Computed mean nearest-neighbour distance, refractive index, static permittivity and minimum optical phonon frequency of crystals of two elements

This table holds 8 crystals of two elements. Its columns give the mean nearest-neighbour distance, refractive index, static permittivity and minimum optical phonon frequency. All values came from PBEsol calculations in the unnamed plane-wave code.

```
crystal	mean nearest-neighbour distance (Å)	long-wavelength refractive index	static relative permittivity	min. optical phonon at Γ (cm⁻¹)
WN2 (P-6m2)	1.6336	3.694	13.7	563.1
SrO2 (Cmcm)	1.8171	1.691	7.0	105.2
TeO2 (P2_12_12_1)	1.8942	2.331	17.5	56.4
CaF2 (Pnnm)	2.2422	1.460	6.7	50.1
CaF2 (Pnma)	2.2993	1.575	12.0	84.7
GeSe2 (I-42d)	2.3754	2.858	11.9	46.6
La2O3 (Ia-3)	2.3980	2.084	17.3	75.5
MgTe (P4_2/mnm)	2.7721	2.311	7.7	12.7
```

Of all the crystals, MgTe reached the largest mean nearest-neighbour distance: 2.7721 Å. WN2 had the smallest mean nearest-neighbour distance: 1.6336 Å. A larger mean nearest-neighbour distance generally went with a lower minimum optical phonon frequency. This was a tendency, not a strict rule. CaF2 (Pnma) went against this. Its mean nearest-neighbour distance was larger than that of TeO2 (2.2993 Å against 1.8942 Å). Yet its minimum optical phonon frequency was higher: 84.7 cm⁻¹ against 56.4 cm⁻¹.